# Computed minimum direct gap and effective electron mass of crystals that contain oxygen

For 11 crystals that contain oxygen, the minimum direct gap and effective electron mass were calculated with LDA in Quantum ESPRESSO 7.5 and collected in the table below. Before these calculations, all structures were relaxed with r2SCAN.

```
crystal,structure,minimum direct gap (eV),electron mass (mₑ)
Hf3SiO8,Immm,2.69,0.80
ScInO3,P3m1,2.14,0.35
ZrSnO3,P4mm,2.11,0.35
CaSO4,Cmcm,6.52,0.53
SiO2,P6_222,5.66,0.53
MgCdO2,Pmmn,1.58,0.22
CaO2,I4/mmm,2.90,1.30
MgScGaO4,R3m,3.28,0.42
TaSbO5,P2/m,1.54,0.42
ZnH2SO5,P-1,4.41,0.51
SnO2,P6_222,1.91,0.34
```

The effective electron mass was largest for CaO2 and smallest for MgCdO2, with values of 1.30 mₑ and 0.22 mₑ. A larger effective electron mass tended to go with a larger minimum direct gap in this table. An example that did not follow was Hf3SiO8 against ZnH2SO5. The effective electron mass was 0.80 mₑ for Hf3SiO8 and 0.51 mₑ for ZnH2SO5, yet the minimum direct gap of Hf3SiO8 (2.69 eV) was smaller than that of ZnH2SO5 (4.41 eV).